Listed below are 13 tantalum-doped crystals together with their distance to the site's neighbours, change in volume per atom and substitution energy. These values were obtained from calculations with PET-OMat-S performed in UPET 0.3.1.

```
crystal    crystal structure                                                              defect  mean distance to neighbours (Å)  change in volume (%)  substitution energy (eV)
NiSi2               fluorite                                          Ta-doped, cell of 24 atoms                           2.5602                 4.407                     2.507
TiSe2O6               P2_1/c                                          Ta-doped, cell of 36 atoms                           1.9909                 0.866                    -0.129
Mg3WN4                Pmn2_1                                          Ta-doped, cell of 32 atoms                           1.9535                 0.609                     0.020
MgTiO3                   R3c                                          Ta-doped, cell of 40 atoms                           1.9184                 0.541                     0.285
Nb2W                   P-3m1  Ta-doped, +1% biaxial strain in the (0001) plane, cell of 27 atoms                           2.8669                 0.369                     0.032
Nb3Ir                  Pm-3n                                          Ta-doped, cell of 32 atoms                           3.0047                -0.027                    -0.073
NbMoN2                  Pmm2                                          Ta-doped, cell of 32 atoms                           2.2137                -0.056                    -0.176
Hf5TiN6                P-3m1                                          Ta-doped, cell of 48 atoms                           2.2419                -0.385                     1.666
Zr5Si3              P6_3/mcm                                          Ta-doped, cell of 32 atoms                           2.7763                -0.935                     0.245
HfV2             cubic Laves                                          Ta-doped, cell of 24 atoms                           3.0242                -0.944                    -0.349
ZrTi5                  P-6m2                                          Ta-doped, cell of 24 atoms                           2.9986                -1.119                     0.119
SrPt2            cubic Laves                                          Ta-doped, cell of 24 atoms                           3.2754                -1.169                     3.222
ZrCoNiSi2              I-4m2                                          Ta-doped, cell of 25 atoms                           2.9624                -1.306                     1.555
```

The distance to the site's neighbours and the change in volume per atom tended to move in opposite directions: where the distance to the site's neighbours was larger, the change in volume per atom was usually smaller. A comparison of Ta-doped NiSi2 and Ta-doped MgTiO3 gave a contrary result: Ta-doped NiSi2 had a larger distance to the site's neighbours (2.5602 Å, against 1.9184 Å for Ta-doped MgTiO3), but its change in volume per atom was larger (4.407 %, against 0.541 %). Of the crystals in the table, Ta-doped NiSi2 had the largest change in volume per atom, at 4.407 %, and Ta-doped ZrCoNiSi2 the smallest, at -1.306 %.

The defects were treated as neutral, and their energies referred to atoms exchanged with the pure elements.